## Lattice parameter a, maximum zone-centre phonon frequency without LO shift and minimum optical phonon frequency in a set of crystals with the wurtzite structure

This table collects PBEsol results for the lattice parameter a, maximum zone-centre phonon frequency without LO shift and minimum optical phonon frequency of 11 crystals with the wurtzite structure. I performed the calculations with GPAW 26.7.0.

| crystal | a (Å) | max. phonon at Γ, no LO shift (cm⁻¹) | min. optical phonon at Γ (cm⁻¹) |
|---|---|---|---|
| WN | 2.89 | 729.7 | 84 |
| AuH | 2.99 | 736.1 | 19 |
| AgH | 3.15 | 1007.6 | 57 |
| GaN | 3.23 | 697.9 | 133 |
| MgO | 3.31 | 522.9 | 191 |
| CuSe | 3.73 | 234.3 | 56 |
| MgS | 4.03 | 339.3 | 85 |
| CuI | 4.21 | 154.2 | 36 |
| MgTe | 4.56 | 261.8 | 36 |
| AgI | 4.57 | 123.7 | 20 |
| HgTe | 4.60 | 135.9 | 19 |

HgTe shows the largest lattice parameter a in the table, 4.60 Å, while WN shows the smallest, 2.89 Å. Across the table, the lattice parameter a and the maximum zone-centre phonon frequency without LO shift broadly move in opposite directions. Compare AgH and WN. The lattice parameter a of AgH is larger (3.15 Å against 2.89 Å), but its maximum zone-centre phonon frequency without LO shift is higher (1007.6 cm⁻¹ against 729.7 cm⁻¹), contrary to the tendency.